Mean nearest-neighbour distance, work function and density of states near the Fermi level across films that contain aluminium

This page collects the calculated mean nearest-neighbour distance, work function and density of states near the Fermi level of 14 films that contain aluminium, obtained with PBE in the unnamed code.

```
crystal           crystal structure                     film  mean nearest-neighbour distance (Å)  work function (eV)  DOS within 0.2 eV of the Fermi level (states/eV per atom)
Ba5CaAl4Si4(010)                  –  10 Å, Ca at the surface                                2.867                2.83                                                       0.64
SrAl2GaSi(11-20)              P-3m1                    6.3 Å                                2.641                3.48                                                       0.22
Zr2Al(101)                   I4/mcm                   16.9 Å                                2.827                3.64                                                       1.14
Al3In2(0001)                      –  12 Å, In at the surface                                2.840                3.66                                                       0.47
HfAl2(10-10)               P6_3/mmc                    4.5 Å                                2.714                3.86                                                       0.80
NbAl5(10-10)                 P6_322                    8.7 Å                                2.731                3.92                                                       0.54
Ti2AlPt(110)                      –   8 Å, Pt at the surface                                2.687                3.92                                                       1.13
ZrAl3(100)                   I4/mmm                    4.0 Å                                2.731                3.92                                                       0.67
Al6Co(001)                     C2/m                   19.0 Å                                2.604                4.01                                                       0.48
Al2NiCu(010)                     Cm                    5.8 Å                                2.431                4.15                                                       0.50
TiAl2(100)                     Cmmm                    5.9 Å                                2.761                4.18                                                       0.70
Mn2AlAs(100)                   P2_1                    9.4 Å                                2.427                4.23                                                       0.71
AlAu(100)                    P2_1/m                   12.8 Å                                2.607                4.34                                                       0.27
AlRh(110)                 CsCl type                    4.2 Å                                2.558                4.78                                                       0.58
```

In this table, mean nearest-neighbour distance and density of states near the Fermi level show no clear relation. The mean nearest-neighbour distance of Zr2Al(101) and of Al3In2(0001) is almost equal, 2.827 Å and 2.840 Å, yet the density of states near the Fermi level differs clearly, 1.14 states/eV per atom against 0.47 states/eV per atom. Zr2Al(101) tops the table in density of states near the Fermi level with 1.14 states/eV per atom, while SrAl2GaSi(11-20) is at the bottom with 0.22 states/eV per atom.